## Band gap, density and shear modulus of crystals that contain zinc

For 8 crystals that contain zinc we computed the band gap, density and shear modulus with PBE in VASP, and the results are collected in the table. The mean atomic mass is not a calculated property here. It is taken straight from the composition given by the formula.

| crystal | structure | mean atomic mass (u) | band gap (eV) | density (g/cm³) | shear modulus (GPa) |
|---|---|---|---|---|---|
| MgZnW2O8 | P2 | 49 | 3.062 | 7.124 | 53 |
| MgSc4ZnN4F4 | F-43m | 29 | 1.849 | 3.583 | 42 |
| Mg2ZnCdTe2Se2 | Cmm2 | 80 | 1.250 | 4.420 | 16 |
| Zn3HgSe4 | P3m1 | 89 | 0.147 | 5.848 | 21 |
| ZnCdHgSe3 | P3m1 | 103 | 0.000 | 6.073 | 17 |
| Zn2AgAu | Heusler | 109 | 0.000 | 11.231 | 21 |
| BaZn2B2 | I4/mmm | 58 | 0.000 | 5.543 | 32 |
| Zn2PbN2 | P-3m1 | 73 | 0.000 | 8.497 | 50 |

Crystals with a higher shear modulus tend to have a lower mean atomic mass, though this is not a strict rule. Compare Zn2AgAu with Mg2ZnCdTe2Se2. Although Zn2AgAu has a higher shear modulus (21 GPa versus 16 GPa), its mean atomic mass is higher (109 u versus 80 u). Of the crystals in the table, 3 contain selenium. Their mean shear modulus is 18 GPa, while the others have a mean of 40 GPa.